We ran PBEsol calculations in Quantum ESPRESSO for 11 point defects in crystals that contain chromium, and the table shows the resulting change in volume per atom and density of states near the Fermi level.

| crystal | crystal structure | defect | change in volume (%) | DOS within 0.4 eV of the Fermi level (states/eV per atom) |
|---|---|---|---|---|
| Cr2CuSe4 | spinel | Ag-doped, cell of 28 atoms | 2.14 | 0.353 |
| TiCrP | P-62m | 11.1% As | 1.37 | 0.623 |
| Ti3CrN4 | Pm-3m | 6.25% Cl | 4.39 | 0.421 |
| Ta3CrMo2N6 | P3m1 | 5.56% O | 0.16 | 0.461 |
| Cr4AlGaC2 | P-6m2 | Cd-doped, cell of 32 atoms | 1.46 | 0.859 |
| Cr2Mo2CN3 | P3m1 | 25% W | 0.38 | 0.515 |
| Cr | bcc | 12.5% Ti | 4.03 | 0.668 |
| CrFeB4 | P-6m2 | Co-doped, cell of 24 atoms | 0.23 | 0.471 |
| Ta2V2CrN5 | P3m1 | 6.67% C | 0.38 | 0.351 |
| CrN | rock salt | Mo-doped, cell of 32 atoms | 1.11 | 0.844 |
| Nb2Cr2CN | P4mm | W-doped, cell of 24 atoms | -0.74 | 0.442 |

Knowing the density of states near the Fermi level of a crystal here tells you little about its change in volume per atom. The highest density of states near the Fermi level in this set belongs to Cd-doped Cr4AlGaC2 (0.859 states/eV per atom). The lowest belongs to Ta2V2CrN5 with 6.67% C (0.351 states/eV per atom).